Calculated bulk modulus and density of crystals of space group R-3m

The table collects PET-OMat-S results from UPET 0.3.1 for the bulk modulus and density of 14 crystals of space group R-3m.

| crystal | bulk modulus (GPa) | density (g/cm³) |
|---|---|---|
| Cs2Rb2PCl | 9.33 | 2.86 |
| KN3 | 16.39 | 1.58 |
| CsLaCl4 | 21.13 | 3.30 |
| InCuTe2 | 57.16 | 7.14 |
| MgAl4 | 64.40 | 2.50 |
| Y4MgScRu2 | 68.87 | 5.71 |
| LaGdH6 | 76.47 | 6.30 |
| Sr2Pd3Pt | 86.74 | 9.22 |
| NbSnH4 | 90.29 | 6.54 |
| NiCu2Ag | 136.35 | 9.29 |
| FeCo2Au4 | 142.46 | 14.79 |
| Co3Ru2Si10 | 155.32 | 5.29 |
| Mn5Si2 | 188.26 | 7.14 |
| TaNb4N5 | 274.45 | 9.37 |

Crystals with a higher density tend to have a higher bulk modulus as well, although the trend is not strict. InCuTe2 departs from this trend: its density is higher than that of Co3Ru2Si10 (7.14 g/cm³ against 5.29 g/cm³), yet its bulk modulus is lower (57.16 GPa against 155.32 GPa).